# Point defects in crystals that contain barium: defect formation energy and maximum atomic spin moment

Calculated values, PBE in Quantum ESPRESSO: defect formation energy and maximum atomic spin moment for 12 point defects in crystals that contain barium, one row per crystal.

```
crystal     crystal structure                                                                 defect  defect formation energy (eV)  max. spin moment of an atom (μB)
Ba2Zr2N3F3              P-4m2                              N vacancy (6-fold site), cell of 29 atoms                           4.3                               0.1
BaLaGaO4                 I4mm                                           Ga vacancy, cell of 34 atoms                           7.2                               0.3
Ba2ZrO4                I4/mmm                                           Ba vacancy, cell of 34 atoms                           7.4                               0.2
Ba2TiPbO6                P4mm                                           Ba vacancy, cell of 29 atoms                           8.5                               0.2
BaZrO3                 P4/mmm  Ba vacancy, +1.5% biaxial strain in the (001) plane, cell of 29 atoms                           8.3                               0.1
BaAl4PbTe8               P422                             Al vacancy (site 2 of 2), cell of 27 atoms                           3.0                               0.1
BaSi2                    Pnma                             Si vacancy (site 3 of 3), cell of 23 atoms                           0.6                               0.1
Ba2MgWO6                Fm-3m                                           Ba vacancy, cell of 29 atoms                           8.6                               0.2
BaTiO3                   P4mm                                           Ti vacancy, cell of 29 atoms                          13.9                               0.5
Ba2ZrSnO6              P4/mmm                                           Sn vacancy, cell of 39 atoms                          10.6                               0.4
Ba2HfO4                I4/mmm                                      Cu interstitial, cell of 36 atoms                           4.3                               0.1
Ba2HfTiO6                Amm2                                           Ba vacancy, cell of 29 atoms                           8.5                               0.2
```

Crystals with a larger maximum atomic spin moment mostly have a higher defect formation energy as well, though not in every case. I note the Ga vacancy in BaLaGaO4 as an exception. Against the Ba vacancy in Ba2TiPbO6, it has the larger maximum atomic spin moment (0.3 μB against 0.2 μB), while its defect formation energy is lower (7.2 eV against 8.5 eV).

For the record: neutral defects only, and energies relative to the pure elements for any atoms exchanged.